I calculated the outward shift of the neighbours, maximum shift of a host atom, defect formation energy and density of states near the Fermi level of 11 oxygen vacancies with r2SCAN in VASP, and the table below lists the results.

<table>
<tr><th>crystal</th><th>crystal structure</th><th>defect</th><th>mean outward shift of neighbours (Å)</th><th>max. shift of a host atom (Å)</th><th>defect formation energy (eV)</th><th>DOS within 0.4 eV of the Fermi level (states/eV per atom)</th></tr>
<tr><td>Mg3CuO4</td><td>Pm-3m</td><td>O vacancy (next to 6 Mg), cell of 31 atoms</td><td>0.065</td><td>0.065</td><td>7.274</td><td>0.3</td></tr>
<tr><td>Sc2CO</td><td>R-3m</td><td>O vacancy, cell of 27 atoms</td><td>0.054</td><td>0.061</td><td>6.923</td><td>0.1</td></tr>
<tr><td>Sr2TiNbO6</td><td>P4/mmm</td><td>O vacancy (next to 2 Ti), cell of 29 atoms</td><td>0.045</td><td>0.112</td><td>6.562</td><td>0.3</td></tr>
<tr><td>ZrSiO</td><td>P4/nmm</td><td>O vacancy, cell of 23 atoms</td><td>0.026</td><td>0.074</td><td>5.581</td><td>0.2</td></tr>
<tr><td>RuWO4</td><td>Cmmm</td><td>O vacancy (next to 2 Ru and 1 W), cell of 23 atoms</td><td>-0.037</td><td>0.103</td><td>4.451</td><td>0.4</td></tr>
<tr><td>RhO2</td><td>P4_2/mnm</td><td>O vacancy, cell of 23 atoms</td><td>-0.056</td><td>0.066</td><td>3.157</td><td>0.6</td></tr>
<tr><td>TaNb2VO8</td><td>Cmm2</td><td>O vacancy (site 2 of 4), cell of 23 atoms</td><td>-0.089</td><td>0.160</td><td>6.761</td><td>0.4</td></tr>
<tr><td>TiIr2WO8</td><td>Cmm2</td><td>O vacancy (site 4 of 4), cell of 23 atoms</td><td>-0.105</td><td>0.353</td><td>4.022</td><td>0.1</td></tr>
<tr><td>Ir3RuO8</td><td>Immm</td><td>O vacancy (site 1 of 3), cell of 23 atoms</td><td>-0.108</td><td>0.190</td><td>3.791</td><td>0.5</td></tr>
<tr><td>HfTiW2O8</td><td>Cmm2</td><td>O vacancy (site 3 of 4), cell of 23 atoms</td><td>-0.111</td><td>0.364</td><td>5.864</td><td>0.3</td></tr>
<tr><td>NbRuO4</td><td>Cmmm</td><td>O vacancy (next to 1 Nb and 2 Ru), cell of 23 atoms</td><td>-0.386</td><td>0.646</td><td>4.293</td><td>0.5</td></tr>
</table>

I get the smallest outward shift of the neighbours for the O vacancy in NbRuO4 (-0.386 Å) and the largest outward shift of the neighbours for the O vacancy in Mg3CuO4 (0.065 Å). The outward shift of the neighbours and the maximum shift of a host atom tend to move in opposite directions in this table, although a few rows break the pattern. Compare the O vacancy in Sr2TiNbO6 and the O vacancy in RhO2. The outward shift of the neighbours of the O vacancy in Sr2TiNbO6 is larger (0.045 Å against -0.056 Å), and still its maximum shift of a host atom is larger (0.112 Å against 0.066 Å). The 3 crystals that contain ruthenium have a mean outward shift of the neighbours of -0.177 Å, the others one of -0.021 Å.

All defects are neutral, and the energies are for atoms exchanged with the pure elements.